These 7 crystals that contain vanadium are listed with their net spin moments per atom, which we calculated with TASK in VASP. We used structures already relaxed with r2SCAN and did not relax them again. Mean atomic mass is read off the composition, so it is not a result of the runs.

```
crystal   structure  mean atomic mass (u)  net moment per atom (μB)
HfNbV2N4     P4/mmm                 53.66                      0.55
VAg8         I4/mmm                101.54                      0.46
HfVF6         Fm-3m                 42.93                      0.38
VO2          rutile                 27.65                      0.33
VO2            Pbcn                 27.65                      0.33
VSnO4          Cmmm                 38.94                      0.17
VSnO4       P-42_1m                 38.94                      0.17
```

- The 4 crystals that contain oxygen have a mean net spin moment per atom of 0.25 μB. For the others it is 0.46 μB.
- Sort by net spin moment per atom and the mean atomic mass mostly climbs along, though a few crystals step out of line.
- Compare VO2 (rutile) and VSnO4 (Cmmm). The net spin moment per atom of VO2 (rutile) is larger (0.33 μB against 0.17 μB), but its mean atomic mass is lower (27.65 u against 38.94 u).